This table summarises the lattice parameter a, lattice parameter b and minimum direct gap of 6 crystals of space group P2/m that contain nitrogen. The values are not measured but were calculated with PBE in CP2K. The mean atomic mass given in the table is not a result of the calculations but follows directly from the formula.

```
crystal     a (Å)  b (Å)  mean atomic mass (u)  minimum direct gap (eV)
YAl2InN4   5.3982   3.18                  39.2                     1.22
YSc2InN4   5.6909   3.32                  43.7                     0.80
Y3Sc2InN6  5.8137   3.37                  46.3                     0.59
YSc2GaN4   5.6188   3.23                  38.1                     0.55
YGa2InN4   5.4832   3.36                  49.9                     0.55
YSc2AlN4   5.5597   3.21                  32.7                     0.30
```

Of the crystals listed, Y3Sc2InN6 has the largest lattice parameter b, at 3.37 Å, and YAl2InN4 the smallest lattice parameter b, at 3.18 Å. The mean atomic mass and the lattice parameter b rise together in most cases, though not in every pair of crystals. One departure concerns YAl2InN4 and YSc2GaN4. With a mean atomic mass of 39.2 u, YAl2InN4 exceeds YSc2GaN4 (38.1 u), while its lattice parameter b, at 3.18 Å, is smaller than that of YSc2GaN4, at 3.23 Å. In the series YSc2AlN4 3.21 Å, YSc2GaN4 3.23 Å, YSc2InN4 3.32 Å, a single element is replaced by the next one down its group, and the lattice parameter b rises at each step.